## Calculated effective hole mass and band gap of crystals of space group R3

The table below gives the effective hole mass and band gap of 12 crystals of space group R3, as calculated with PBE in FLEUR MaX-R8.1.

```
crystal    hole mass (mₑ)  band gap (eV)
YAl2GaO6              2.1           4.07
Lu2AlGaO6             2.5           4.06
LaAl2BiO6             2.5           3.25
HfZn2SiO6             1.3           3.25
Sc2GaInO6             1.8           3.09
LaYScSbO6             4.1           2.97
LaGa2BiO6             1.8           2.96
ScGa2BiO6             2.4           2.71
ScGaIn2O6             2.1           2.24
TaNbAg2O6             1.8           2.04
ZnCdSn2O6             2.6           1.10
ZnPdPb2O6             1.4           0.39
```

No clear relation between the effective hole mass and the band gap can be discerned in this table. Of the crystals listed, 3 contain aluminium. Their mean band gap is 3.79 eV, compared with 2.31 eV for the others. As a rule, PBE yields band gaps that are smaller than the measured ones.